# The formation energy and basal-plane Drude plasma energy of crystals that contain tin

The table below lists the formation energy and basal-plane Drude plasma energy of 10 crystals that contain tin, all calculated at the PBEsol level with the unnamed plane-wave code.

```
crystal	formation energy (eV/atom)	basal-plane Drude plasma energy (eV)
CuSn2 (CdI2 type)	0.0654	9.8
In5Sn (R32)	0.0074	9.3
AgSn2 (R-3m)	0.0001	8.4
AgSn3 (P-6m2)	0.0204	8.3
AgAuSn2 (P-3m1)	-0.1298	7.7
NiCuSn2 (P-3m1)	-0.1945	7.6
InAu2Sn (P-6m2)	-0.2297	7.1
AgAuPd2Sn2 (P-3m1)	-0.3146	6.6
AgAuPdSn2 (P3m1)	-0.1810	6.3
ScHfSn (P4/nmm)	-0.5513	3.5
```

Of the crystals in the table, CuSn2 has the highest basal-plane Drude plasma energy, at 9.8 eV, and ScHfSn the lowest, at 3.5 eV. In most cases, the crystal with the higher formation energy of a given pair is also the one with the higher basal-plane Drude plasma energy. Compare AgAuPdSn2 with InAu2Sn: the formation energy is higher for AgAuPdSn2 (−0.1810 eV/atom, against −0.2297 eV/atom), whereas the basal-plane Drude plasma energy is lower (6.3 eV, against 7.1 eV).